# Cadmium-doped crystals that contain carbon: change in volume per atom, substitution energy and distance to the site's neighbours

The table lists the change in volume per atom, substitution energy and distance to the site's neighbours of 10 cadmium-doped crystals that contain carbon, calculated with PET-OMat-S in UPET.

```
crystal,crystal structure,defect,change in volume (%),substitution energy (eV),mean distance to neighbours (Å)
CuBC4N4,P-43m,"Cd-doped, cell of 40 atoms",4.07,-0.158,2.18
CuCSN,P6_3mc,"Cd-doped, cell of 32 atoms",4.02,0.295,2.15
SiC,zinc blende,"Cd-doped, cell of 54 atoms",1.99,5.747,2.16
TiV3Al2C2,P3m1,"Cd-doped, cell of 32 atoms",1.44,1.204,2.89
Ta2AlC,P6_3/mmc,"Cd-doped, cell of 32 atoms",1.10,1.099,3.03
TaC,rock salt,"Cd-doped, cell of 54 atoms",0.91,5.164,2.34
Ti4AlGeC2,P-6m2,"Cd-doped, −1.2% biaxial strain in the (0001) plane, cell of 32 atoms",0.90,0.907,2.99
Al2TeC,R3m,"Cd-doped, cell of 64 atoms",0.53,1.307,2.19
NaIn2TlC2,P-6m2,"Cd-doped, cell of 24 atoms",0.23,0.408,3.67
Ti2InC,P6_3/mmc,"Cd-doped, cell of 32 atoms",0.03,0.480,3.10
```

Crystals with larger changes in volume per atom mostly have smaller distances to the site's neighbours. Cd-doped Ta2AlC and Cd-doped Al2TeC go against this. Cd-doped Ta2AlC has the larger change in volume per atom (1.10 % against 0.53 %), yet its distance to the site's neighbours, 3.03 Å, is larger than that of Cd-doped Al2TeC, 2.19 Å.

The defects are neutral, and their energies are for atoms exchanged with the pure elements.